Calculations with r2SCAN in VASP provided the band gap, ionisation energy and electron affinity for the 16 films with (11-20) faces that contain arsenic in the following table. All calculations use structures relaxed beforehand with PBE.

| crystal | crystal structure | film | band gap (eV) | ionisation energy (eV) | electron affinity (eV) |
|---|---|---|---|---|---|
| Al5As4P(11-20) | R3m | 8.0 Å | 1.522 | 5.727 | 4.205 |
| Al4AsP3(11-20) | R3m | 9.8 Å | 1.244 | 5.842 | 4.598 |
| Al5As2P3(11-20) | R3m | 7.9 Å | 1.597 | 5.854 | 4.256 |
| AlIn2As3(11-20) | P3m1 | 8.5 Å | 1.410 | 5.330 | 3.921 |
| AlInSbAs(11-20) | R3m | 8.8 Å | 1.210 | 5.186 | 3.976 |
| AlGa2As3(11-20) | P3m1 | 6.1 Å | 0.585 | 5.382 | 4.798 |
| Al2GaSb2As(11-20) | P3m1 | 8.6 Å | 1.077 | 5.116 | 4.039 |
| AlIn2SbAs2(11-20) | P3m1 | 8.7 Å | 1.271 | 5.160 | 3.889 |
| AlBAs2(11-20) | R3m | 9.3 Å | 0.676 | 5.153 | 4.476 |
| Al3GaAs3P(11-20) | R3m | 10.0 Å | 1.166 | 5.603 | 4.436 |
| Al3AsP2(11-20) | P3m1 | 9.9 Å | 1.244 | 5.826 | 4.581 |
| AlIn2Sb2As(11-20) | P3m1 | 9.0 Å | 1.165 | 5.019 | 3.854 |
| Al2InSb2As(11-20) | P3m1 | 8.7 Å | 1.125 | 5.104 | 3.979 |
| AlAs(11-20) | wurtzite | 6.1 Å | 1.288 | 5.704 | 4.416 |
| Al2Ga2BiSb2As(11-20) | – | 9 Å, As at the surface | 0.888 | 4.917 | 4.030 |
| CaGa2As2(11-20) | R-3m | 8.1 Å | 0.494 | 3.863 | 3.369 |

There is a tendency for the ionisation energy to be higher where the electron affinity is larger. This does not hold for AlGa2As3(11-20) and Al5As2P3(11-20). The electron affinity of AlGa2As3(11-20) is larger (4.798 eV against 4.256 eV), while its ionisation energy is lower (5.382 eV against 5.854 eV). Taking only the 5 crystals that contain indium, the mean electron affinity comes to 3.924 eV. The remaining crystals give 4.291 eV.